The table below lists the estimated Vickers hardness, maximum zone-centre phonon frequency without LO shift and Debye temperature of 16 crystals of space group Imm2, all calculated with PET-OMat-S+D3(BJ) in UPET 0.3.1.

| crystal | estimated Vickers hardness (GPa) | max. phonon at Γ, no LO shift (cm⁻¹) | elastic Debye temperature (K) |
|---|---|---|---|
| Ga2B3PN4 | 24.2 | 971.9 | 916.65 |
| AlGa4In2N7 | 13.1 | 706.9 | 541.93 |
| In5AsP4 | 4.5 | 331.3 | 274.34 |
| AlGa4In2As7 | 5.0 | 368.4 | 290.18 |
| Al5B2P7 | 9.0 | 688.5 | 618.59 |
| Ga3SbAsP | 5.4 | 329.2 | 306.45 |
| Al2InP2N | 7.4 | 715.5 | 457.72 |
| AlGa2Sb2As | 4.8 | 341.8 | 279.50 |
| Al3Ga2As3P2 | 6.5 | 435.6 | 394.34 |
| Al3AsP2 | 6.6 | 441.1 | 469.89 |
| AlGa4In2Sb7 | 3.8 | 325.4 | 230.44 |
| Al2InSbP2 | 4.6 | 432.9 | 316.65 |
| Al2InAsP2 | 5.8 | 438.2 | 374.83 |
| In3AsP2 | 4.4 | 324.1 | 267.21 |
| AlGa4In2P7 | 6.4 | 448.2 | 380.17 |
| Ge3Sn3N8 | 17.8 | 805.3 | 598.76 |

The maximum zone-centre phonon frequency without LO shift generally follows the estimated Vickers hardness. Crystals with a higher estimated Vickers hardness mostly show a higher maximum zone-centre phonon frequency without LO shift, even if not all of them do. Compare Ga3SbAsP with Al2InSbP2. Ga3SbAsP has a higher estimated Vickers hardness, 5.4 GPa against 4.6 GPa, and still its maximum zone-centre phonon frequency without LO shift, at 329.2 cm⁻¹, is lower than that of Al2InSbP2, at 432.9 cm⁻¹. Averaged over the 4 crystals that contain nitrogen, the maximum zone-centre phonon frequency without LO shift is 799.9 cm⁻¹. Averaged over all the others, it is 408.7 cm⁻¹. No crystal in the table exceeds the maximum zone-centre phonon frequency without LO shift of Ga2B3PN4, at 971.9 cm⁻¹, and none falls below that of In3AsP2, at 324.1 cm⁻¹.